# Crystals that contain calcium and their minimum direct gaps

The table below lists the minimum direct gaps of 6 crystals that contain calcium, as calculated with HSE06@PBE in GPAW 26.7.0. All calculations start from geometries that had been relaxed with PBEsol. Unlike the other columns, the mean atomic mass is determined by the formula alone and was not calculated.

| crystal | structure | minimum direct gap (eV) | mean atomic mass (u) |
|---|---|---|---|
| Ca2TaGaO6 | I4/m | 6.2 | 42.7 |
| CaHfAl2O6 | R32 | 5.8 | 36.9 |
| CaLiNbSnO6 | F-43m | 5.6 | 35.5 |
| BaCaO2 | P-6m2 | 4.5 | 52.4 |
| Ca2BiSbO6 | C2/m | 3.9 | 50.7 |
| CaLiN | Pnma | 2.5 | 20.3 |

Among the crystals in the table, Ca2TaGaO6 has the largest minimum direct gap, at 6.2 eV, while CaLiN has the smallest, at 2.5 eV. In these data the mean atomic mass shows no consistent dependence on the minimum direct gap.